**Table: band gap and effective electron mass for crystals that contain silicon**

This page gives calculated band gap and effective electron mass for 10 crystals that contain silicon. The calculations were done in GPAW 26.7.0 at the PBEsol level. Before these calculations, all structures were relaxed with r2SCAN. The mean atomic mass is simply derived from the formula, so it does not depend on the calculations.

\begin{tabular}{lrrrr}
\hline
crystal & structure & band gap (eV) & electron mass (mₑ) & mean atomic mass (u) \\
\hline
Si3CO8 & Fmm2 & 6.255 & 1.08 & 19 \\
Ti5SiN8 & F-43m & 0.362 & 0.24 & 27 \\
SiGeO4 & P2\_1/c & 2.888 & 0.36 & 27 \\
Si3SnO8 & Fmm2 & 3.626 & 1.32 & 28 \\
Si2SnO6 & C222 & 3.332 & 1.43 & 30 \\
SiGe3O8 & C2 & 3.805 & 0.53 & 31 \\
Si2GeSnO8 & P3m1 & 3.107 & 0.59 & 31 \\
CaSiP2 & I-42d & 1.272 & 0.51 & 33 \\
Si2SnN4 & Pm & 2.185 & 0.39 & 33 \\
HfSi2SnO8 & P2 & 3.583 & 0.47 & 40 \\
\hline
\end{tabular}

There is a rough trend that the effective electron mass is larger where the band gap is larger. SiGe3O8 and Si2SnO6 do not follow this. The band gap of SiGe3O8 is larger (3.805 eV versus 3.332 eV), but its effective electron mass of 0.53 mₑ is smaller than the 1.43 mₑ of Si2SnO6. With a band gap of 3.626 eV for Si3SnO8 and 3.583 eV for HfSi2SnO8, the two are almost equal there, yet the effective electron mass is 1.32 mₑ against 0.47 mₑ.